# Electron affinity and ionisation energy across films that contain boron

The table below lists 12 films that contain boron with their electron affinity and ionisation energy, all of them calculated with PBE in GPAW. The crystal structures were relaxed beforehand with PBEsol, and these calculations start from those structures.

| crystal | crystal structure | film | electron affinity (eV) | ionisation energy (eV) |
|---|---|---|---|---|
| Al3In2B5N10(11-20) | – | 7 Å, In at the surface | 3.37 | 4.06 |
| GaBSbN(11-20) | P3m1 | 3.4 Å | 3.04 | 4.55 |
| InBP2(11-20) | P3m1 | 7.2 Å | 4.24 | 4.82 |
| B2SbAs(11-20) | R3m | 3.5 Å | 4.09 | 5.11 |
| BAs(110) | zinc blende | 8.5 Å | 4.75 | 5.17 |
| AlBN2(010) | Pmc2_1 | 10.0 Å | 3.13 | 5.23 |
| B2PN(11-20) | P3m1 | 4.3 Å | 5.23 | 5.37 |
| LiBeBO3(010) | P-1 | 4.0 Å | 1.06 | 5.44 |
| GaCu2BS4(100) | I-4 | 12.7 Å | 4.26 | 5.47 |
| AlB3As2P2(010) | Cm | 3.4 Å | 4.12 | 5.47 |
| BN(10-10) | wurtzite | 8.8 Å | 2.58 | 6.34 |
| BAsO4(100) | I-4 | 9.0 Å | 5.24 | 8.43 |

If you try to line up the ionisation energies against the electron affinities, no clear pattern comes out for these crystals. With ionisation energies of 5.44 eV and 5.47 eV, LiBeBO3(010) and GaCu2BS4(100) are practically level, while their electron affinities, 1.06 eV and 4.26 eV, differ clearly.